Table contents: distance to the site's neighbours and change in volume per atom of 13 point defects in crystals that contain nitrogen, from SevenNet-l3i5+D3(BJ) calculations performed with SevenNet.

<table>
<tr><th>crystal</th><th>crystal structure</th><th>defect</th><th>mean distance to neighbours (Å)</th><th>change in volume (%)</th></tr>
<tr><td>Zr3Si3N8</td><td>R3</td><td>12.5% S</td><td>2.41</td><td>0.942</td></tr>
<tr><td>Al2Ga2P3N</td><td>Pm</td><td>16.7% S</td><td>2.38</td><td>0.322</td></tr>
<tr><td>Y2Sc3N5</td><td>C2/m</td><td>O-doped, cell of 30 atoms</td><td>2.36</td><td>-0.070</td></tr>
<tr><td>YAl4N5</td><td>R-3m</td><td>20% C</td><td>2.25</td><td>2.677</td></tr>
<tr><td>ScGaN2</td><td>P-4m2</td><td>25% O</td><td>2.09</td><td>0.958</td></tr>
<tr><td>Si3Ge3N8</td><td>P-6</td><td>In-doped, cell of 28 atoms</td><td>2.05</td><td>5.939</td></tr>
<tr><td>ScAl2Ga3N6</td><td>Cm</td><td>8.33% C</td><td>1.99</td><td>0.816</td></tr>
<tr><td>Ge3N4</td><td>P31c</td><td>O-doped, cell of 28 atoms</td><td>1.94</td><td>1.569</td></tr>
<tr><td>BN</td><td>wurtzite</td><td>As-doped, cell of 72 atoms</td><td>1.93</td><td>1.953</td></tr>
<tr><td>Si5GeN8</td><td>Pm</td><td>Al-doped, cell of 28 atoms</td><td>1.82</td><td>1.664</td></tr>
<tr><td>GaAlN2</td><td>Cm</td><td>B-doped, cell of 36 atoms</td><td>1.67</td><td>-3.231</td></tr>
<tr><td>Al3InB2N6</td><td>P1</td><td>16.7% O</td><td>1.63</td><td>0.542</td></tr>
<tr><td>B3PN2</td><td>R32</td><td>O-doped, cell of 36 atoms</td><td>1.48</td><td>0.206</td></tr>
</table>

Within this table, change in volume per atom does not follow distance to the site's neighbours in any evident way. Averaged over the 3 crystals that contain germanium, the change in volume per atom is 3.057 %. The other crystals average 0.512 %.